## Table of density, minimum direct gap and mean nearest-neighbour distance for crystals that contain silicon

The table below lists the density, minimum direct gap and mean nearest-neighbour distance of 13 crystals that contain silicon, all calculated with optB88-vdW in CP2K.

<table>
<tr><th>crystal</th><th>structure</th><th>density (g/cm³)</th><th>minimum direct gap (eV)</th><th>mean nearest-neighbour distance (Å)</th></tr>
<tr><td>Zn2SiGeAs4</td><td>I-4</td><td>4.7</td><td>0.2</td><td>2.4403</td></tr>
<tr><td>Si2GeSnO8</td><td>Imm2</td><td>5.4</td><td>2.2</td><td>1.8188</td></tr>
<tr><td>SiS2</td><td>Ibam</td><td>2.1</td><td>2.9</td><td>2.1487</td></tr>
<tr><td>GeSiC2</td><td>R3m</td><td>4.5</td><td>2.9</td><td>1.9138</td></tr>
<tr><td>Si2SnO6</td><td>C222</td><td>3.1</td><td>3.3</td><td>1.6565</td></tr>
<tr><td>Si3GeO8</td><td>P2/m</td><td>4.7</td><td>3.5</td><td>1.8033</td></tr>
<tr><td>Si2SnO6</td><td>C2</td><td>3.7</td><td>3.5</td><td>1.6677</td></tr>
<tr><td>SiC3</td><td>R3m</td><td>3.2</td><td>3.6</td><td>1.6571</td></tr>
<tr><td>Si2GeO6</td><td>C222</td><td>2.8</td><td>4.5</td><td>1.6342</td></tr>
<tr><td>ZrHfSi2O8</td><td>I-4m2</td><td>5.7</td><td>5.0</td><td>1.7160</td></tr>
<tr><td>HfSiO4</td><td>I4_1/amd</td><td>7.0</td><td>5.7</td><td>1.7125</td></tr>
<tr><td>SiO2</td><td>C2</td><td>2.0</td><td>6.3</td><td>1.6246</td></tr>
<tr><td>SiO2</td><td>P6_222</td><td>2.4</td><td>6.5</td><td>1.6189</td></tr>
</table>

The largest minimum direct gap belongs to SiO2 (P6_222) (6.5 eV). The smallest minimum direct gap belongs to Zn2SiGeAs4 (0.2 eV). The minimum direct gap and the mean nearest-neighbour distance mostly move in opposite directions here. Not every pair fits. ZrHfSi2O8 has a minimum direct gap of 5.0 eV and Si2SnO6 (C222) one of 3.3 eV, so the minimum direct gap of ZrHfSi2O8 is larger, but the mean nearest-neighbour distance of ZrHfSi2O8 is larger: 1.7160 Å, compared with 1.6565 Å for Si2SnO6 (C222). Taking only the 9 crystals that contain oxygen, we get a mean minimum direct gap of 4.5 eV. The other crystals give 2.4 eV.